### Volume per atom, net spin moment per atom and formation energy of crystals of space group C2/c

For this exercise we take 9 crystals of space group C2/c and tabulate their volume per atom, net spin moment per atom and formation energy, values that were calculated with PBE using VASP. The mean atomic mass in the table is not a result of the calculations but follows directly from the formula.

\begin{tabular}{lrrrr}
\hline
crystal & mean atomic mass (u) & volume per atom (Å³) & net moment per atom (μB) & formation energy (eV/atom) \\
\hline
Co4B3 & 38.31 & 8.3 & 0.17 & -0.272 \\
Co2Ni2B3 & 38.24 & 8.4 & 0.00 & -0.286 \\
VMn2Si12 & 33.19 & 14.1 & 0.06 & -0.019 \\
NbMn2P12 & 38.30 & 15.0 & 0.04 & -0.406 \\
FeAs2P2 & 53.53 & 16.7 & 0.00 & -0.134 \\
FeAg7As4 & 92.55 & 20.1 & 0.26 & 0.122 \\
Sr2Mn3Au6 & 138.35 & 21.2 & 0.00 & -0.368 \\
Sr2Ni2Sn & 82.27 & 23.8 & 0.00 & -0.276 \\
CrFeSb8 & 108.19 & 27.1 & 0.35 & 0.087 \\
\hline
\end{tabular}

If we order the crystals by formation energy, the net spin moment per atom mostly increases along the list, so a higher formation energy tends to come with a larger net spin moment per atom. FeAs2P2 and NbMn2P12 go against this tendency. FeAs2P2 has the higher formation energy (−0.134 eV/atom against −0.406 eV/atom), yet its net spin moment per atom is smaller: 0.00 μB against 0.04 μB. The 3 crystals that contain iron have a mean net spin moment per atom of 0.20 μB, while the others average 0.04 μB. A similar formation energy does not guarantee a similar net spin moment per atom. For Co4B3 and Sr2Ni2Sn the formation energy is −0.272 eV/atom and −0.276 eV/atom, but the net spin moment per atom is 0.17 μB and 0.00 μB. As a rule, PBE overestimates volumes slightly, so the densities it gives are slightly lower than measured ones.